Computed density and mean nearest-neighbour distance across crystals of space group P4/mmm that contain indium

We calculate density and mean nearest-neighbour distance for 7 crystals of space group P4/mmm that contain indium with PBEsol, using GPAW 26.7.0, and list them below. Mean atomic masses come from the chemical formulas, not from the calculations.

| crystal | density (g/cm³) | mean nearest-neighbour distance (Å) | mean atomic mass (u) |
|---|---|---|---|
| InAu2Sn | 12.605 | 3.00 | 156.9 |
| InPd2Sn | 10.564 | 2.84 | 111.6 |
| TaIn3 | 10.294 | 3.03 | 131.4 |
| InAg2Sn | 9.202 | 3.04 | 112.3 |
| InCu2Sn | 8.554 | 2.84 | 90.2 |
| In2SbAs | 7.066 | 2.92 | 106.6 |
| Na4In2SbAs | 4.469 | 3.15 | 64.8 |

Crystals with a higher density tend to have a higher mean atomic mass as well. Compare InPd2Sn with TaIn3: the density of InPd2Sn is higher at 10.564 g/cm³ (against 10.294 g/cm³), but its mean atomic mass of 111.6 u is lower than the 131.4 u of TaIn3. In InCu2Sn 8.554 g/cm³, InAg2Sn 9.202 g/cm³, InAu2Sn 12.605 g/cm³, only one element changes, moving down its group, and the density rises with every step. The density ranges from 4.469 g/cm³ for Na4In2SbAs to 12.605 g/cm³ for InAu2Sn. The mean density is 10.231 g/cm³ for the 4 crystals that contain tin and 7.276 g/cm³ for all others.